We calculated the maximum atomic spin moment and density of states near the Fermi level of 6 crystals of three elements with LDA in PySCF 2.15.1, and the table collects the results. The geometries come from an earlier relaxation with PBE. The formula alone fixes the mean atomic mass, so this column is not a calculated result.

| crystal | max. spin moment of an atom (μB) | DOS within 0.2 eV of the Fermi level (states/eV per atom) | mean atomic mass (u) |
|---|---|---|---|
| TiNbN2 (P-6m2) | 0.000 | 0.6 | 42 |
| Cr3Co3Bi2 (P-6m2) | 1.028 | 1.1 | 94 |
| MnNiP (P-62m) | 2.629 | 0.7 | 48 |
| CoAgO2 (P4/mmm) | 2.648 | 1.1 | 50 |
| SmAuSi (P4/nmm) | 6.004 | 2.0 | 125 |
| SmRuSi (P4/nmm) | 6.185 | 2.3 | 93 |

A higher density of states near the Fermi level tends to go with a larger maximum atomic spin moment in this table. For Cr3Co3Bi2 and MnNiP, the density of states near the Fermi level is 1.1 states/eV per atom and 0.7 states/eV per atom, and the maximum atomic spin moment is 1.028 μB and 2.629 μB. Here the crystal with the higher density of states near the Fermi level has the smaller maximum atomic spin moment, against the tendency. The maximum atomic spin moment ranges from 0.000 μB for TiNbN2 to 6.185 μB for SmRuSi.